### Survey of densities of states near the Fermi level across crystals of two elements

The table below gives the densities of states near the Fermi level of 17 crystals of two elements, calculated with RPBE in GPAW. The geometries used here are not relaxed with the same method as the properties. They come from an earlier relaxation with r2SCAN. The column for mean atomic mass follows from each formula alone and is independent of the calculations.

| crystal | structure | DOS within 0.2 eV of the Fermi level (states/eV per atom) | mean atomic mass (u) |
|---|---|---|---|
| ScBe5 | P6/mmm | 0.275 | 15.00 |
| TiC | P6_3mc | 0.117 | 29.94 |
| ScAl2 | cubic Laves | 0.607 | 32.97 |
| Zr3N2 | R-3c | 0.419 | 60.34 |
| Ta2S5 | Cmmm | 0.503 | 74.60 |
| Ti3Pt | Pm-3n | 1.232 | 84.67 |
| Ti3Hg | Pm-3n | 0.855 | 86.05 |
| ScSn2 | cubic Laves | 1.232 | 94.13 |
| GeSn | zinc blende | 0.025 | 95.67 |
| Cd7Ge | P4/mmm | 0.399 | 107.44 |
| Ta2Se5 | Cmmm | 0.592 | 108.11 |
| Cd7Sn | P4/mmm | 0.378 | 113.20 |
| Cd7Pb | P4/mmm | 0.384 | 124.26 |
| PtRu3 | Imm2 | 1.109 | 124.57 |
| PtSn | NiAs type | 0.375 | 156.90 |
| Ta5W3 | P2/m | 0.779 | 182.03 |
| PtPb | NiAs type | 0.494 | 201.14 |

Within this set, knowing the density of states near the Fermi level of a crystal says little about its mean atomic mass. In the series Cd7Ge 0.399 states/eV per atom, Cd7Sn 0.378 states/eV per atom, Cd7Pb 0.384 states/eV per atom, where one element is swapped for the next one down its group, the density of states near the Fermi level shows no steady trend.